Listed below are 9 crystals that contain silicon with their density and mean nearest-neighbour distance. The values were calculated in SevenNet at the SevenNet-l3i5+D3(BJ) level. The mean atomic mass was taken from the formula and was not calculated.

| crystal | density (g/cm³) | mean atomic mass (u) | mean nearest-neighbour distance (Å) |
|---|---|---|---|
| SiGe5Sn2 (Fmm2) | 5.23 | 78.58 | 2.467 |
| SiPbP2 (P3m1) | 4.99 | 74.31 | 2.350 |
| Si2GeSnO8 (Cmm2) | 5.58 | 31.29 | 1.821 |
| SiGeO4 (Pmn2_1) | 5.25 | 27.45 | 1.821 |
| Si3GeO8 (Cmmm) | 4.78 | 23.74 | 1.783 |
| ZrSiO4 (P2) | 3.25 | 30.55 | 1.726 |
| HfSi2GeO8 (I-4m2) | 5.89 | 36.27 | 1.700 |
| TiSiO4 (P6_3mc) | 1.86 | 23.32 | 1.659 |
| TiSi2O6 (C222) | 2.34 | 22.23 | 1.645 |

The density tended to follow the mean atomic mass. Crystals whose mean atomic mass was higher generally showed a higher density. SiGe5Sn2 and Si2GeSnO8 went against this. With a mean atomic mass of 78.58 u, SiGe5Sn2 exceeded Si2GeSnO8, at 31.29 u, yet the density of SiGe5Sn2 was 5.23 g/cm³ and thus lower than the 5.58 g/cm³ of Si2GeSnO8. Although its atoms were heavier, SiGe5Sn2 was the less dense of the two, because they took up more room (25.0 Å³ per atom against 9.3 Å³ for Si2GeSnO8). The mean atomic mass of Si3GeO8, 23.74 u, was close to that of TiSiO4, 23.32 u. Their densities differed clearly, however: 4.78 g/cm³ against 1.86 g/cm³. The 5 crystals that contain germanium had a mean density of 5.35 g/cm³, the others one of 3.11 g/cm³. No crystal in the table had a density above that of HfSi2GeO8, which was 5.89 g/cm³, or below that of TiSiO4, which was 1.86 g/cm³.